This file covers 6 crystals of space group I4_1/a. Their density, band gap and lattice parameter a are results of calculations with r2SCAN+D3(BJ) in the unnamed code, not measured values.

| crystal | density (g/cm³) | band gap (eV) | a (Å) |
|---|---|---|---|
| GeSnS4 | 3.67 | 1.416 | 5.1160 |
| BaWS4 | 4.41 | 1.749 | 6.4732 |
| YVO4 | 4.83 | 3.182 | 5.0145 |
| ZrSnO4 | 6.67 | 4.011 | 5.0757 |
| SiGeO4 | 4.17 | 4.234 | 4.1273 |
| ThGeO4 | 8.05 | 4.927 | 5.1414 |

Within the table, the band gap is largest for ThGeO4, at 4.927 eV, and smallest for GeSnS4, at 1.416 eV. In general, a higher density is accompanied by a larger band gap, with some exceptions. The tendency does not hold for YVO4 and SiGeO4. Although the density of YVO4 is higher (4.83 g/cm³ compared with 4.17 g/cm³), its band gap, 3.182 eV, is smaller than that of SiGeO4, 4.234 eV.